### Table of formation energy and density of states near the Fermi level for crystals that contain copper

For 18 crystals that contain copper, the formation energy and density of states near the Fermi level were calculated with r2SCAN. The calculations were run in VASP, and the results are collected in the table. The mean atomic mass is not a calculated result but follows from the formula.

| crystal | structure | mean atomic mass (u) | formation energy (eV/atom) | DOS within 0.2 eV of the Fermi level (states/eV per atom) |
|---|---|---|---|---|
| SrCu4CS | P-6m2 | 55 | 0.4228 | 0.21 |
| Cu4AgS4 | P-3m1 | 54 | -0.2557 | 0.24 |
| LiCu2F6 | P321 | 28 | -2.0485 | 0.25 |
| InCuAgAu | F-43m | 121 | -0.0211 | 0.25 |
| AlCu4 | I4/m | 56 | -0.1583 | 0.28 |
| Cu8Pt | I4/mmm | 78 | -0.0736 | 0.28 |
| InCuAg2 | Pmn2_1 | 99 | 0.0132 | 0.31 |
| CuAu3Pd | P3m1 | 152 | 0.1590 | 0.32 |
| Cu2AgPt | Pmm2 | 108 | -0.0166 | 0.33 |
| Li6GaCu | P-6m2 | 22 | -0.0802 | 0.35 |
| Cu3PS4 | Pm | 44 | -0.2605 | 0.39 |
| CoCuSn4 | P4/mmm | 100 | 0.0588 | 0.39 |
| Ni3Cu3Sb2 | Pmm2 | 76 | -0.0093 | 0.50 |
| Ni2Cu7 | P-31m | 62 | 0.0163 | 0.50 |
| Cu2Ir | I4/mmm | 106 | 0.1343 | 0.83 |
| Cu3Se2 | P-42_1m | 70 | -0.1988 | 0.84 |
| Cu2PS4 | I-42m | 41 | -0.3428 | 0.94 |
| Nd2CuO4 | I4/mmm | 59 | -2.8034 | 1.24 |

For Nd2CuO4, a density of states near the Fermi level of 1.24 states/eV per atom is calculated, which is the highest in the table. The lowest density of states near the Fermi level is that of SrCu4CS, 0.21 states/eV per atom. The formation energy cannot be told from the density of states near the Fermi level here, since no clear relation between the two is found.